Calculations with PET-MAD-S 1.6 in UPET 0.3.1 provided the volume per atom and density of 16 crystals that contain hafnium, which are summarized in the table below. The mean atomic mass requires no calculation of the crystal. It is obtained from the formula alone. Whether each of these crystals can be made is not answered by calculations of this type, and some exist only on paper.

```
crystal	structure	volume per atom (Å³)	mean atomic mass (u)	density (g/cm³)
HfTi7O16	P1	11.009	32	4.8
Mg2HfO4	Imma	11.695	42	5.9
ZrHfTa2S8	P422	19.814	74	6.2
Zr2HfTiO8	P-42m	10.843	45	6.9
HfSnSe4	Pc	23.809	102	7.1
Hf3Sb2S3	P-62m	23.282	109	7.8
HfNb3Si3Ge	Pm	15.918	77	8.0
Hf3Nb3Al2C4	P-3m1	14.274	76	8.9
Hf3TiO8	Pmm2	10.889	59	9.0
Hf3TiO8	I-42m	10.880	59	9.0
HfTaSi2	Cmmm	16.585	104	10.4
HfTaO4	R-3m	10.476	71	11.2
Hf3NbC4	Pm-3m	12.107	85	11.6
ZrHf3N2	Amm2	15.480	109	11.7
Hf3NbN4	C2/m	11.472	86	12.4
Hf2CN	R-3m	12.092	96	13.1
```

The volume per atom and the mean atomic mass tend to rise together: a larger volume per atom usually comes with a higher mean atomic mass. Against this trend, ZrHfTa2S8 has a larger volume per atom than Hf2CN (19.814 Å³ versus 12.092 Å³), and still the mean atomic mass of ZrHfTa2S8 is lower: 74 u against 96 u. The mean volume per atom is 16.483 Å³ for the crystals outside the group of 6 that contain oxygen, and 10.965 Å³ within that group.